Calculated volume per atom and formation energy of crystals that contain platinum

For 20 crystals that contain platinum, the volume per atom and formation energy were calculated with SevenNet-l3i5 using SevenNet, and the results are collected in the table below. The calculations cannot confirm that all of these crystals can be made. Some have so far been described only on paper.

```
crystal      structure  volume per atom (Å³)  formation energy (eV/atom)
PtRuO4            Cmmm                 11.17                     -0.7874
MnCo9Pt2         P-3m1                 11.63                     -0.0117
Al8Ni6CuPt        Pmmm                 12.50                     -0.6652
Ni2Pt           I4/mmm                 12.72                     -0.0409
Al4CoNi2Pt      I4/mmm                 12.73                     -0.7153
CoNi2PtSi4          Pm                 12.80                     -0.5710
Ti2Ni3PtSi2         Pm                 13.02                     -0.7190
Fe2CoNi5Pt8      I-42m                 13.31                     -0.0808
TiCoCuPt          Pmmm                 13.35                     -0.4331
CoPtSi2         P2_1/m                 13.49                     -0.6326
Cu4AgPt             Pm                 13.53                     -0.0354
Cu2PtRh            R3m                 13.67                     -0.0166
V3Pt             Pm-3n                 13.96                     -0.4311
AlCuPt2         P4/mmm                 14.13                     -0.7159
Fe2Pd3Pt3         Fmm2                 14.68                     -0.1084
Ni2PdPtGe4          Pm                 15.14                     -0.4039
Au4Pt             Immm                 17.47                      0.0291
Pt2SiGe3         Pn-3m                 17.61                     -0.3462
PtGe2             Pnnm                 18.25                     -0.3510
Y4NiPt3Sb4       P-43m                 23.57                     -1.1514
```

Sorting by formation energy does not bring the volume per atom into any recognisable order. The mean formation energy is -0.6988 eV/atom among the 3 crystals that contain aluminium and -0.3583 eV/atom among the rest.